# Longitudinal speed of sound, Young's modulus and bulk modulus of crystals that contain silver

Here is a table of 8 crystals that contain silver with their longitudinal speed of sound, Young's modulus and bulk modulus, all calculated with PET-MAD-S 1.6 in UPET.

```
crystal         structure  longitudinal speed of sound (km/s)  Young's modulus (GPa)  bulk modulus (GPa)
Li4Ag2BiSb         P4/mmm                                 3.1                     45               38.06
Ba2Ag2CS            P-6m2                                 2.9                     33               35.99
In8CuAg3             C222                                 3.1                     39               58.69
Na4Ag2SbAs           Amm2                                 3.3                     40               26.67
BeAg2GeS4             I-4                                 4.6                     60               63.96
AgGaS2              I-42d                                 4.4                     54               62.17
Li4Ag2BiSb         P4/nmm                                 3.0                     41               36.83
Cu3AgHg2Sn2Te8         C2                                 3.2                     44               45.63
```

Crystals with a higher longitudinal speed of sound tend to have a higher Young's modulus as well, though this is a tendency rather than a strict rule. An example that does not fit is Na4Ag2SbAs against Li4Ag2BiSb (P4/mmm): 3.3 km/s against 3.1 km/s in longitudinal speed of sound, but 40 GPa against 45 GPa in Young's modulus, so the Young's modulus of Na4Ag2SbAs is lower. Splitting the table helps here: the 3 crystals that contain sulfur average 4.0 km/s in longitudinal speed of sound, the others 3.1 km/s. The highest longitudinal speed of sound in the table belongs to BeAg2GeS4 (4.6 km/s), and the lowest to Ba2Ag2CS (2.9 km/s).